Interlayer binding energy, layer spacing and mean nearest-neighbour distance of sheets that contain selenium

Below you'll find interlayer binding energy, layer spacing and mean nearest-neighbour distance of 7 sheets that contain selenium, as calculated with MACE-MPA-0+D3(BJ) in MACE 0.3.16.

| crystal | form | binding energy of the two layers (J/m²) | layer spacing (Å) | mean nearest-neighbour distance (Å) |
|---|---|---|---|---|
| GaSe | parallel, Se over Se | 0.168 | 9.00 | 2.461 |
| Ga2TeSe | parallel, Te over Se | 0.200 | 8.90 | 2.512 |
| InSe | turned 180°, Se over a hollow | 0.282 | 8.48 | 2.664 |
| MoSe2 | parallel, Se over Se | 0.313 | 6.96 | 2.533 |
| GaInTeSe | turned 180°, Se over In | 0.359 | 8.53 | 2.638 |
| SnSe2 | parallel, Se over Sn | 0.374 | 6.22 | 2.719 |
| WSeS | turned 180°, S over W | 0.516 | 6.53 | 2.453 |

Of all entries, GaSe shows the largest layer spacing, 9.00 Å, and SnSe2 the smallest, 6.22 Å. In general, a larger layer spacing goes with a lower interlayer binding energy in this table. Against the tendency, GaInTeSe and InSe stand the other way round in interlayer binding energy: GaInTeSe has the larger layer spacing (8.53 Å vs. 8.48 Å), but an interlayer binding energy of 0.359 J/m², which is higher than 0.282 J/m². For the 3 entries that contain gallium, the mean layer spacing comes to 8.81 Å. The remaining crystals average 7.05 Å.